### Crystals that contain zirconium compared by density and effective hole mass

We use the unnamed code to calculate, with HSE06, the density and effective hole mass of 8 crystals that contain zirconium. The table collects the results. We cannot tell from such calculations whether every crystal here can be made. A few of them exist only on paper.

| crystal | density (g/cm³) | hole mass (mₑ) |
|---|---|---|
| ZrMnIrSi (F-43m) | 10.7 | 0.34 |
| ZrMnIrGe (F-43m) | 11.5 | 0.29 |
| ZrZnCu2Se4 (I-4) | 5.3 | 0.71 |
| Zr3Mn3Ir3Si2Ge (Imm2) | 11.0 | 0.33 |
| ZrZnN2 (P3m1) | 6.3 | 0.46 |
| ZrCdN2 (P3m1) | 7.0 | 0.45 |
| Zr3Mn3Ir3SiGe2 (Imm2) | 11.3 | 0.31 |
| MgZrN2 (P3m1) | 4.7 | 0.55 |

ZrZnCu2Se4 has the largest effective hole mass in the table, 0.71 mₑ, and ZrMnIrGe has the smallest effective hole mass, 0.29 mₑ. On the whole, the crystals with the higher density have the smaller effective hole mass. The tendency fails for ZrZnCu2Se4 against MgZrN2: the density of ZrZnCu2Se4 is higher (5.3 g/cm³ versus 4.7 g/cm³), and still its effective hole mass is larger (0.71 mₑ versus 0.55 mₑ).